Change in volume per atom and distance to the site's neighbours across point defects in crystals that contain tantalum

Below you'll find change in volume per atom and distance to the site's neighbours for 12 point defects in crystals that contain tantalum. These are calculated values. I used SevenNet 0.13.0 with SevenNet-l3i5.

\begin{tabular}{lrrrr}
\hline
crystal & crystal structure & defect & change in volume (\%) & mean distance to neighbours (Å) \\
\hline
GdTaO4 & C2/c & S-doped, cell of 24 atoms & 6.34 & 2.36 \\
Ba2LaTaO6 & R-3 & S-doped, cell of 30 atoms & 3.26 & 2.53 \\
TaMoN & P4/nmm & 6.25\% As & 2.14 & 2.42 \\
Ta2O5 & C2/c & 10\% N & 1.87 & 1.95 \\
ZrHf2Ta3N6 & P3m1 & P-doped, cell of 48 atoms & 1.78 & 2.41 \\
Ta & bcc & Gd-doped, cell of 32 atoms & 1.33 & 2.98 \\
TiTaW2Si4 & Pmm2 & 6.25\% Zn & 0.67 & 2.80 \\
TaW3Si7Ge & Cm & 11.1\% Ti & 0.18 & 2.66 \\
Ba2NaTa3O9 & P-3m1 & N-doped, cell of 30 atoms & 0.16 & 1.96 \\
TaNbC & P3m1 & Mo-doped, cell of 27 atoms & -0.01 & 2.17 \\
Ta3NbO10 & Pmm2 & Re-doped, cell of 28 atoms & -0.99 & 2.06 \\
Ta2NbRu3 & P4/mmm & Mn-doped, cell of 24 atoms & -1.22 & 2.94 \\
\hline
\end{tabular}

For distance to the site's neighbours, Gd-doped Ta is at the top with 2.98 Å. Ta2O5 with 10% N is at the bottom with 1.95 Å. I see no clear link between distance to the site's neighbours and change in volume per atom in this table. I split the table. The 5 crystals that contain oxygen average 2.17 Å in distance to the site's neighbours. The remaining ones average 2.63 Å.